Computed minimum optical phonon frequency, maximum zone-centre phonon frequency without LO shift, Fermi velocity and maximum atomic spin moment for crystals with the Heusler structure

Here we look at 8 crystals with the Heusler structure. For each one, PBEsol calculations in Quantum ESPRESSO gave the minimum optical phonon frequency, maximum zone-centre phonon frequency without LO shift, Fermi velocity and maximum atomic spin moment shown in the table.

\begin{tabular}{lrrrr}
\hline
crystal & min. optical phonon at Γ (cm⁻¹) & max. phonon at Γ, no LO shift (cm⁻¹) & mean Fermi velocity (×10⁵ m/s) & max. spin moment of an atom (μB) \\
\hline
Al2CoPt & 161.29 & 327.7 & 4.8 & 0.87 \\
Co2NiSi & 190.36 & 325.9 & 2.2 & 0.90 \\
Co2RuSi & 173.58 & 270.7 & 2.3 & 1.44 \\
Ir2SiGe & 72.15 & 248.4 & 3.5 & 0.26 \\
MnRh2Sn & 161.63 & 216.0 & 4.1 & 3.74 \\
MnNi2Sb & 132.36 & 204.2 & 4.6 & 3.45 \\
VGaPt2 & 49.80 & 201.0 & 2.6 & 1.41 \\
MnPt2Sb & 63.20 & 167.7 & 5.6 & 3.88 \\
\hline
\end{tabular}

Compare the maximum atomic spin moment and maximum zone-centre phonon frequency without LO shift columns: a larger maximum atomic spin moment tends to go with a lower maximum zone-centre phonon frequency without LO shift. An exception is Co2NiSi: its maximum atomic spin moment is larger than that of Ir2SiGe (0.90 μB against 0.26 μB), yet its maximum zone-centre phonon frequency without LO shift is higher (325.9 cm⁻¹ against 248.4 cm⁻¹). MnRh2Sn is another exception: its maximum atomic spin moment is larger than that of VGaPt2 (3.74 μB against 1.41 μB), yet its maximum zone-centre phonon frequency without LO shift is higher (216.0 cm⁻¹ against 201.0 cm⁻¹). Among these crystals, Ir2SiGe has the smallest maximum atomic spin moment (0.26 μB) and MnPt2Sb the largest (3.88 μB).